Computed effective hole mass, Poisson's ratio and Young's modulus for crystals that contain oxygen

For 7 crystals that contain oxygen I ran rev-vdW-DF2 calculations in VASP to get the effective hole mass, Poisson's ratio and Young's modulus. The values are in the table.

| crystal | structure | hole mass (mₑ) | Poisson's ratio | Young's modulus (GPa) |
|---|---|---|---|---|
| MgCdO2 | P4/nmm | 0.785 | 0.2999 | 169.9 |
| Bi2O3 | Fd-3m | 3.121 | 0.2954 | 48.1 |
| SO2 | Aea2 | 1.960 | 0.2715 | 13.9 |
| SnPbO2 | P4mm | 1.931 | 0.2684 | 50.7 |
| CaH2O2 | P-3m1 | 1.255 | 0.2473 | 58.0 |
| SnO | Pmn2_1 | 0.884 | 0.2221 | 32.5 |
| MgO | rock salt | 0.867 | 0.1821 | 303.5 |

Of all rows, Bi2O3 shows the largest effective hole mass, at 3.121 mₑ. The smallest effective hole mass belongs to MgCdO2, at 0.785 mₑ. I see a tendency for the Young's modulus to be lower where the effective hole mass is larger. I note SnPbO2 as an exception. Against SnO, it has the larger effective hole mass (1.931 mₑ against 0.884 mₑ), while its Young's modulus is higher (50.7 GPa against 32.5 GPa). Similar effective hole mass, different Young's modulus: SnO has 0.884 mₑ and 32.5 GPa, MgO has 0.867 mₑ and 303.5 GPa.